This table contains 10 films that contain aluminium together with their ionisation energy, electron affinity and surface energy, each calculated with PBE as implemented in GPAW.

| crystal | crystal structure | film | ionisation energy (eV) | electron affinity (eV) | surface energy (J/m²) |
|---|---|---|---|---|---|
| ScAlN2(11-20) | R-3m | 6.1 Å | 3.86 | 2.5 | 2.4 |
| AlIn4P5(100) | I-4 | 18.5 Å | 4.41 | 3.4 | 0.9 |
| AlGa2Sb3(100) | Imm2 | 6.6 Å | 4.71 | 4.6 | 0.5 |
| AlGa2SbAs2(100) | Imm2 | 6.3 Å | 4.82 | 4.7 | 0.6 |
| AlN(001) | rock salt | 6.1 Å | 4.89 | 1.8 | 1.3 |
| Al3Ga2SbAs4(11-20) | R3m | 6.2 Å | 5.13 | 4.8 | 0.6 |
| Al2PN(11-20) | R3m | 7.0 Å | 5.29 | 3.9 | 0.5 |
| Al2AsP(11-20) | R3m | 11.9 Å | 5.48 | 4.4 | 0.8 |
| AlP(10-10) | wurtzite | 10.1 Å | 5.70 | 3.9 | 0.8 |
| Al2InP3(100) | Cmc2_1 | 12.0 Å | 5.73 | 3.9 | 0.8 |

For the 3 crystals that contain nitrogen, the mean surface energy is 1.4 J/m². For the remaining crystals it is 0.7 J/m². For most pairs of crystals in the table, the one with the higher surface energy has the smaller electron affinity. An exception is AlGa2SbAs2(100): its surface energy is higher than that of Al2PN(11-20) (0.6 J/m² against 0.5 J/m²), yet its electron affinity is larger (4.7 eV against 3.9 eV). Al3Ga2SbAs4(11-20) and AlGa2Sb3(100) also depart from the trend. Al3Ga2SbAs4(11-20) has the higher surface energy (0.6 J/m² against 0.5 J/m²) but the larger electron affinity (4.8 eV against 4.6 eV).